**The ionisation energy, mean nearest-neighbour distance, band gap and electron affinity of sheets that contain selenium from calculation**

We calculated the ionisation energy, mean nearest-neighbour distance, band gap and electron affinity of 13 sheets that contain selenium with PBE in GPAW and list the results below.

| crystal | ionisation energy (eV) | mean nearest-neighbour distance (Å) | band gap (eV) | electron affinity (eV) |
|---|---|---|---|---|
| As4Se5S | 5.552 | 2.389 | 1.8 | 3.7 |
| Ga3SeS2 | 5.949 | 2.393 | 2.1 | 3.8 |
| Ga3TeSeS | 5.682 | 2.460 | 1.7 | 4.0 |
| ZrSn2SeS5 | 6.550 | 2.553 | 0.8 | 5.8 |
| Zr4SeS7 | 6.303 | 2.575 | 1.0 | 5.3 |
| Mo3Te2Se4 | 5.089 | 2.584 | 1.3 | 3.8 |
| ZrHf3Se5S3 | 5.762 | 2.611 | 0.6 | 5.2 |
| Zr3Se4S2 | 5.752 | 2.624 | 0.6 | 5.1 |
| Mo3Te4Se2 | 4.970 | 2.627 | 1.2 | 3.8 |
| Sc2Se2S | 6.364 | 2.634 | 1.3 | 5.0 |
| InCuSe2 | 5.236 | 2.635 | 1.0 | 4.2 |
| Pb4TeSe3 | 4.494 | 2.863 | 1.1 | 3.4 |
| MnBi2Te2Se2 | 5.078 | 2.882 | 0.6 | 4.5 |

Among these crystals, the electron affinity is largest for ZrSn2SeS5 (5.8 eV) and smallest for Pb4TeSe3 (3.4 eV). Crystals with a higher ionisation energy tend to have a larger electron affinity as well. The trend does not hold for Ga3SeS2 relative to MnBi2Te2Se2. The ionisation energy is higher for Ga3SeS2 (5.949 eV) than for MnBi2Te2Se2 (5.078 eV), while the electron affinity is smaller for Ga3SeS2 (3.8 eV) than for MnBi2Te2Se2 (4.5 eV).